### Change in volume per atom and distance to the site's neighbours of bismuth-doped crystals

Below, the table shows the change in volume per atom and distance to the site's neighbours of 19 bismuth-doped crystals, as we calculate them with MACE-MPA-0 in MACE 0.3.16.

| crystal | crystal structure | defect | change in volume (%) | mean distance to neighbours (Å) |
|---|---|---|---|---|
| ZnSiN2 | Pna2_1 | Bi-doped, cell of 32 atoms | 5.2 | 2.177 |
| MgMnTe2 | P-4m2 | Bi-doped, cell of 32 atoms | 2.1 | 3.076 |
| MgTe | Cmc2_1 | Bi-doped, +1.5% biaxial strain in the (10-10) plane, cell of 32 atoms | 0.9 | 2.817 |
| SiGe | Cm | Bi-doped, cell of 36 atoms | 1.8 | 2.697 |
| Mg2InSbN4 | Pmn2_1 | Bi-doped, cell of 32 atoms | 2.7 | 2.346 |
| Sr2RuO4 | I4/mmm | Bi-doped, cell of 35 atoms | 6.4 | 2.249 |
| TiWN2 | P-6m2 | Bi-doped, cell of 36 atoms | 3.1 | 2.361 |
| Ir3RuO8 | Cmmm | Bi-doped, cell of 24 atoms | 4.4 | 2.199 |
| MgCu2Sn | P6_3/mmc | Bi-doped, cell of 24 atoms | 2.4 | 3.068 |
| Ba2SrTi3O9 | P3m1 | Bi-doped, cell of 30 atoms | 5.6 | 2.184 |
| PbTe | rock salt | Bi-doped, cell of 32 atoms | 0.0 | 3.256 |
| Si2GeN4 | P2_1/m | Bi-doped, cell of 28 atoms | 6.6 | 2.094 |
| ZrTaNb2N4 | P3m1 | Bi-doped, −2.4% biaxial strain in the (0001) plane, cell of 32 atoms | 2.1 | 2.352 |
| Sn2TeS3 | R-3m | Bi-doped, cell of 24 atoms | 0.1 | 3.043 |
| CdPtF6 | R-3 | Bi-doped, cell of 32 atoms | 6.9 | 2.228 |
| Y2Si2O7 | C2/m | Bi-doped, cell of 33 atoms | 4.0 | 2.135 |
| Mg2Pt3O8 | R-3m | Bi-doped, cell of 26 atoms | 4.9 | 2.385 |
| ZnS | P6_3mc | Bi-doped, cell of 32 atoms | 2.8 | 2.694 |
| GaN | zinc blende | Bi-doped, cell of 54 atoms | 2.4 | 2.224 |

As a rule, the table shows a smaller change in volume per atom for crystals whose distance to the site's neighbours is larger. Compared with Bi-doped GaN, Bi-doped Mg2Pt3O8 goes against the trend. It has a larger distance to the site's neighbours, 2.385 Å instead of 2.224 Å, and still its change in volume per atom of 4.9 % is larger than the 2.4 % of Bi-doped GaN. The mean change in volume per atom is 0.8 % for the 4 crystals that contain tellurium, compared with 4.1 % for the rest of the table.